Overview of mean nearest-neighbour distance and surface energy in films that contain tungsten

This table collects calculated mean nearest-neighbour distance and surface energy for 9 films that contain tungsten, obtained with EAM in LAMMPS 22 Jul 2025.

```
crystal       crystal structure    film  mean nearest-neighbour distance (Å)  surface energy (J/m²)
WMo2(010)                  Fmmm   4.5 Å                                2.689                  2.296
Ta4WMo5(110)             P4/mmm   9.0 Å                                2.733                  2.195
WMo4(110)                  I4/m   9.9 Å                                2.706                  2.466
TaW2Mo2(110)             I4/mmm   9.0 Å                                2.716                  2.252
TiW4(100)                  C2/m  12.8 Å                                2.713                  3.163
W5Mo(010)                  Cmmm   8.9 Å                                2.718                  2.500
WMo8(100)                I4/mmm   9.4 Å                                2.723                  2.429
WMo3(110)                P4/mmm   4.4 Å                                2.679                  2.268
W3Mo(010)                  Immm   9.0 Å                                2.717                  2.457
```

The surface energy ranges from 2.195 J/m² for Ta4WMo5(110) to 3.163 J/m² for TiW4(100). No clear tendency links the surface energy of these crystals to their mean nearest-neighbour distance.